For 10 crystals that contain silicon, the formation energy, density and volume per atom were calculated with PBE, using SIESTA, and the results are collected in the following table. No calculation is needed for the mean atomic mass, which is determined by the formula of each crystal. It is known that PBE tends to give slightly larger volumes than measured. The densities are correspondingly slightly too low.

| crystal | formation energy (eV/atom) | density (g/cm³) | mean atomic mass (u) | volume per atom (Å³) |
|---|---|---|---|---|
| Ni4PtSi2Ge (Pmm2) | -0.29 | 9.240 | 70 | 12.55 |
| CoPdSi2 (P2_1/m) | -0.50 | 6.833 | 55 | 13.46 |
| Ni3IrSi2Ge2 (Pm) | -0.40 | 8.663 | 71 | 13.65 |
| Ni3IrSi8 (R-3m) | -0.38 | 5.819 | 49 | 14.10 |
| NiPdSi4 (R-3m) | -0.22 | 5.073 | 46 | 15.14 |
| TiSiGe (C2/c) | -0.45 | 5.382 | 50 | 15.28 |
| LaYRe4Si2C2 (Amm2) | -0.47 | 10.788 | 105 | 16.21 |
| AlGaSiO (P3m1) | -0.51 | 3.148 | 35 | 18.57 |
| TiSi3O8 (R-3m) | -2.64 | 1.866 | 22 | 19.29 |
| LiYSi (P-62m) | -0.64 | 3.415 | 41 | 20.09 |

The formation energy and the volume per atom are seen to move in opposite directions in most cases, so that crystals with a higher formation energy tend to show a smaller volume per atom. Exceptions do occur. For NiPdSi4, a formation energy of -0.22 eV/atom is found together with a volume per atom of 15.14 Å³, and for CoPdSi2, a formation energy of -0.50 eV/atom together with a volume per atom of 13.46 Å³. Thus NiPdSi4 has the higher formation energy, but its volume per atom is larger. At one end of the range lies LiYSi, whose volume per atom of 20.09 Å³ is the largest in the table. At the other end lies Ni4PtSi2Ge, with 12.55 Å³.